# Mean nearest-neighbour distances across a set of crystals of four elements

For 13 crystals of four elements the table gives mean nearest-neighbour distances. The numbers were calculated with r2SCAN, run in the unnamed code. No calculation is needed for the mean atomic mass, since the formula fixes it.

```
crystal               mean atomic mass (u)  mean nearest-neighbour distance (Å)
Sr2NbAlO6 (P4/mmm)                   39.11                               2.0828
Li2Cd2Pd7Pt5 (I-42m)                122.44                               2.7224
Ga2Cu2TeS3 (C2)                      61.29                               2.3371
Ni3IrSiGe3 (Pm)                      76.78                               2.3480
Cd4Cu4AsP3 (P-43m)                   72.64                               2.5713
Ba2TaBiO6 (P4/mmm)                   76.06                               2.2523
SrTi2PbO6 (Amm2)                     48.65                               2.0121
BaCaRu2O6 (Fm-3m)                    47.55                               2.1423
Sr3Zr2SnO9 (Cmmm)                    47.20                               2.2072
KScNb2O6 (P4/mmm)                    36.59                               2.1333
Ga3SbAsP (Cm)                        72.80                               2.4282
MgCd2NiO4 (P3m1)                     46.48                               2.0272
TiMo2SiC4 (P3m1)                     39.49                               1.9781
```

Looking at mean nearest-neighbour distance, the range runs from 1.9781 Å for TiMo2SiC4 up to 2.7224 Å for Li2Cd2Pd7Pt5. Sort by mean nearest-neighbour distance and the mean atomic mass mostly climbs along, though a few crystals step out of line. Take KScNb2O6 and SrTi2PbO6: the mean nearest-neighbour distance is larger for KScNb2O6 (2.1333 Å against 2.0121 Å), but the mean atomic mass is lower (36.59 u against 48.65 u).